## Crystals that contain phosphorus: density, Poisson's ratio and shear modulus

This table gathers calculated density, Poisson's ratio and shear modulus for 13 crystals that contain phosphorus. The calculations were done in tblite with GFN1-xTB.

```
crystal           density (g/cm³)  Poisson's ratio  shear modulus (GPa)
In7As5P2 (R3m)               5.33             0.37                 16.2
In5As3P2 (R3m)               5.22             0.37                 17.7
B4BiP3 (Amm2)                5.19             0.20                104.3
GaIn5BiP5 (Pmm2)             5.02             0.36                 18.9
Ga2InAsP2 (Cc)               4.58             0.29                 32.4
Ga3AsP2 (Imm2)               4.18             0.27                 35.0
AlGaIn2P4 (Pm)               3.91             0.31                 31.4
AlGaIn2P4 (P3m1)             3.89             0.31                 29.9
AlGaAsP (Pm)                 3.79             0.28                 33.5
Al3As2P (Cc)                 3.37             0.30                 31.8
Al3BAs2P2 (Pmm2)             3.30             0.30                 38.5
Al3Ga3AsP5 (Cm)              3.27             0.27                 34.9
Al8As4P3N (R3m)              3.19             0.31                 30.1
```

On the whole, the Poisson's ratio goes down as the shear modulus goes up: where the shear modulus is higher, the Poisson's ratio tends to be lower. Al3BAs2P2 and AlGaAsP go against this. Although Al3BAs2P2 has the higher shear modulus of the two, 38.5 GPa against 33.5 GPa, its Poisson's ratio is higher, 0.30 against 0.28. Among the crystals that contain indium, 6 in all, the mean Poisson's ratio is 0.33, while the remaining crystals average 0.28.